Computed formation energy, density and band gap of crystals that contain silicon

Covered here: 12 crystals that contain silicon, each with its formation energy, density and band gap as calculated by SCAN in GPAW.

| crystal | structure | formation energy (eV/atom) | density (g/cm³) | band gap (eV) |
|---|---|---|---|---|
| SiGe | zinc blende | 0.030 | 3.9 | 0.78 |
| TiNiSi | half-Heusler | -0.848 | 5.3 | 0.91 |
| SiGe | NiAs type | 0.442 | 4.7 | 0.00 |
| Ru4SiGe3 | R3 | -0.446 | 9.8 | 0.24 |
| Fe6SiGeSn | P-6 | -0.061 | 7.9 | 0.00 |
| SiC | rock salt | 0.518 | 4.1 | 0.00 |
| Si6GeSn | P-42m | 0.092 | 3.4 | 0.35 |
| HfSiC2 | R3m | -0.118 | 7.3 | 1.57 |
| Ru4SiPb3 | R3 | 0.308 | 12.6 | 0.00 |
| SiPb | CsCl type | 0.717 | 8.4 | 0.00 |
| In2SiF6 | Fm-3m | -2.686 | 4.1 | 4.19 |
| SiGe | P-6m2 | 0.038 | 3.9 | 0.54 |

Sorting by formation energy shows a tendency: the higher the formation energy, the smaller the band gap, with some departures. Consider SiGe (zinc blende) and Ru4SiGe3. Although the formation energy of SiGe (zinc blende) is higher (0.030 eV/atom against -0.446 eV/atom), its band gap is larger: 0.78 eV against 0.24 eV. Si6GeSn is another exception: its formation energy is higher than that of Fe6SiGeSn (0.092 eV/atom vs. -0.061 eV/atom), yet its band gap is larger (0.35 eV vs. 0.00 eV).